Crystals of space group Cmmm and their calculated mean nearest-neighbour distance, density of states near the Fermi level and density

The mean nearest-neighbour distance, density of states near the Fermi level and density of 8 crystals of space group Cmmm, calculated at the rev-vdW-DF2 level with CP2K 2026.2, are listed in the table.

| crystal | mean nearest-neighbour distance (Å) | DOS within 0.2 eV of the Fermi level (states/eV per atom) | density (g/cm³) |
|---|---|---|---|
| TiTa | 2.827 | 1.78 | 10.919 |
| NbAl | 2.825 | 0.47 | 5.899 |
| TaAl | 2.821 | 0.37 | 10.353 |
| TaW | 2.782 | 0.74 | 18.055 |
| TaMo | 2.749 | 0.69 | 13.759 |
| AlMo | 2.698 | 0.57 | 6.657 |
| ZrSnSe4 | 2.687 | 0.28 | 5.212 |
| ZrTi2Si2Ge | 2.616 | 0.55 | 5.324 |

In most cases, the density of states near the Fermi level is higher where the density is higher. This tendency is not followed by TaAl and ZrTi2Si2Ge. Although the density of TaAl is higher (10.353 g/cm³ against 5.324 g/cm³), its density of states near the Fermi level of 0.37 states/eV per atom is lower than the 0.55 states/eV per atom of ZrTi2Si2Ge. Averaged over the 4 crystals that contain tantalum, the density amounts to 13.271 g/cm³. The average over the rest of the table is 5.773 g/cm³.